The 6 crystals that contain lithium in the table below were treated with r2SCAN in VASP 6.6.1, and their calculated band gap and effective hole mass are listed. All calculations were carried out on structures relaxed beforehand with PBEsol.

\begin{tabular}{lrrr}
\hline
crystal & structure & band gap (eV) & hole mass (mₑ) \\
\hline
LiCrPBr & P3m1 & 0.71 & 1.16 \\
LiIn5Te8 & C2 & 0.86 & 0.29 \\
Li4LaNbN4 & P2/m & 1.16 & 0.53 \\
LiV2BiO7 & C2 & 2.63 & 1.38 \\
Li2TaNbO6 & R-3 & 3.32 & 1.69 \\
LiClO3 & Pnma & 5.36 & 2.33 \\
\hline
\end{tabular}

- Crystals with a larger band gap generally have a larger effective hole mass as well.
- This tendency is not without exceptions. LiIn5Te8 has a larger band gap than LiCrPBr (0.86 eV against 0.71 eV), yet its effective hole mass is smaller (0.29 mₑ against 1.16 mₑ).
- At 5.36 eV, the band gap of LiClO3 is the largest in the set. The smallest value, 0.71 eV, belongs to LiCrPBr.
- Separating the table into the 3 crystals that contain oxygen and the others gives mean band gaps of 3.77 eV and 0.91 eV respectively.